The values in the following table are the density and lattice parameter a of 14 crystals of space group P-3m1 that contain carbon. I obtained them from rev-vdW-DF2 calculations carried out in VASP. Of the quantities listed, only the mean atomic mass is not a calculated value, because it is given by the formula.

```
crystal	density (g/cm³)	a (Å)	mean atomic mass (u)
HC	1.7	2.53	7
CuAgB2C2	6.1	2.74	36
AgAuB2C2	8.7	2.76	58
NaAgB2C2	5.0	2.81	29
InAgB2C2	6.6	2.82	45
TiTaNbC3	9.1	3.14	60
GeSiC2	4.0	3.21	31
SiPbC2	7.4	3.35	65
NbSiC2	5.1	3.49	36
GaCI	5.8	3.53	70
Tl2HgC2	11.2	3.57	127
Tl2PbC2	11.0	3.63	128
GeSnC	6.0	3.72	68
CaTl2C2	8.7	3.87	95
```

Where one crystal has a larger lattice parameter a than another, its mean atomic mass is usually higher too. The tendency does not hold for GeSiC2 and AgAuB2C2: with 3.21 Å the lattice parameter a of GeSiC2 is larger than the 2.76 Å of AgAuB2C2, while the mean atomic mass of GeSiC2, 31 u, is lower than that of AgAuB2C2, 58 u. I also find the tendency broken by NbSiC2 and TiTaNbC3. The lattice parameter a of NbSiC2 is larger, 3.49 Å compared with 3.14 Å for TiTaNbC3, but its mean atomic mass is lower, at 36 u against 60 u. With lattice parameters a of 3.53 Å and 3.57 Å, GaCI and Tl2HgC2 are almost alike in this respect. Their mean atomic masses, 70 u and 127 u, are not. The largest lattice parameter a in the table belongs to CaTl2C2 (3.87 Å), the smallest to HC (2.53 Å).